For 16 crystals that contain strontium, the densities of states near the Fermi level were calculated with r2SCAN using GPAW, and the results are given in the table. The geometries used here had been obtained beforehand by relaxation with PBE. The column of mean atomic masses is given by the formula of each crystal rather than by the calculations.

| crystal | DOS within 0.2 eV of the Fermi level (states/eV per atom) | mean atomic mass (u) |
|---|---|---|
| Sr2LaTaAs4 (C2/m) | 0.150 | 99 |
| Sr2ZnReO6 (Fm-3m) | 0.403 | 52 |
| SrRh2Ge2 (I4/mmm) | 0.293 | 88 |
| SrPd2AsP (P4mm) | 0.285 | 81 |
| SrLuAl4Ge4 (P2/m) | 0.195 | 66 |
| Sr2TiRuO6 (I4/m) | 0.218 | 42 |
| SrZnAlSi2 (P3m1) | 0.355 | 47 |
| SrAl2Ga2 (Imm2) | 0.208 | 56 |
| Sr2RuO4 (I4/mmm) | 0.200 | 49 |
| Sr2AgCBr (P4/mmm) | 0.249 | 75 |
| SrCaCo2O4 (I4/mmm) | 0.608 | 39 |
| NaSr2CBr (P4mm) | 0.215 | 58 |
| Sr2PH (P4/mmm) | 0.029 | 52 |
| SrAl2Si2 (P-3m1) | 0.083 | 40 |
| SrAlGe (P-6m2) | 0.385 | 62 |
| SrGa2Sn2 (Imm2) | 0.354 | 93 |

Within this set, the mean atomic mass cannot be inferred from the density of states near the Fermi level, as no clear trend connects the two. A mean density of states near the Fermi level of 0.357 states/eV per atom is obtained for the 4 crystals that contain oxygen, and one of 0.233 states/eV per atom for the rest.